Here are 6 crystals that contain selenium. For each one we give the Fermi velocity and minimum optical phonon frequency, calculated with LDA in VASP.

| crystal | structure | mean Fermi velocity (×10⁵ m/s) | min. optical phonon at Γ (cm⁻¹) |
|---|---|---|---|
| TaSe2 | CdI2 type | 5.977 | 159 |
| Hg2SeS | R-3m | 5.945 | −67 |
| AgAuSeS | R3m | 4.897 | 23 |
| Zn2SeS | R-3m | 4.269 | −49 |
| LiFeSeS | P3m1 | 4.115 | 83 |
| CuBSe2 | P3m1 | 3.590 | 67 |

In this table, the Fermi velocity and the minimum optical phonon frequency show no clear relation. Of all crystals here, TaSe2 has the highest Fermi velocity: 5.977 ×10⁵ m/s. CuBSe2 has the lowest Fermi velocity: 3.590 ×10⁵ m/s. How should we read a negative phonon frequency? By convention it marks an imaginary frequency. So a negative entry in this table means the structure is unstable in its present form.